Below are calculated values of band gaps for 8 crystals that contain phosphorus. The calculations used r2SCAN in VASP. Before these calculations, each structure had been relaxed with LDA. Mean atomic masses are taken from the formulas.

| crystal | band gap (eV) | mean atomic mass (u) |
|---|---|---|
| MnP (Pnma) | 0.000 | 42.96 |
| Ta4PC3 (Pm-3m) | 0.000 | 98.85 |
| CeRu4P12 (Im-3) | 0.356 | 53.89 |
| Cs4VGaP4 (I222) | 0.450 | 77.62 |
| CeFe4P12 (Im-3) | 0.607 | 43.25 |
| ZnSiP2 (I-42d) | 1.483 | 38.85 |
| GaIn2P3 (Imm2) | 1.495 | 65.38 |
| Al3As2P (I-4m2) | 1.770 | 43.63 |

ZnSiP2 and GaIn2P3 match closely in band gap (1.483 eV, 1.495 eV). Their mean atomic mass values of 38.85 u and 65.38 u do not. No clear link between band gap and mean atomic mass appears here.